### Computed Young's modulus and mean nearest-neighbour distance for crystals of four elements

The table lists Young's modulus and mean nearest-neighbour distance for 13 crystals of four elements. We compute all values with MACE-MPA-0 in MACE.

| crystal | Young's modulus (GPa) | mean nearest-neighbour distance (Å) |
|---|---|---|
| Na2Pt4Se3S3 (Cm) | 28 | 2.50 |
| ScNbBr2N2 (P-6m2) | 44 | 2.20 |
| Si2Ge3Sn2C (Fmm2) | 57 | 2.20 |
| Ti4SN4O (Cm) | 58 | 1.92 |
| GeSnPb2Se4 (P4/mmm) | 58 | 3.03 |
| In2CdGeO6 (P-6m2) | 74 | 2.01 |
| KLi3Nb4O12 (R3) | 88 | 1.98 |
| MnAlCdCu (P4mm) | 113 | 2.63 |
| VAlNi2O6 (R3) | 217 | 1.89 |
| Zr2HfVN4 (P4mm) | 302 | 2.17 |
| ZrTiVN3 (P3m1) | 303 | 2.13 |
| Zr2HfCN2 (P3m1) | 403 | 2.29 |
| HfTi2CN2 (P-3m1) | 433 | 2.17 |

The mean nearest-neighbour distance and the Young's modulus vary here without any clear connection. A close match in mean nearest-neighbour distance (2.20 Å for Si2Ge3Sn2C, 2.17 Å for HfTi2CN2) goes with a clear difference in Young's modulus (57 GPa against 433 GPa).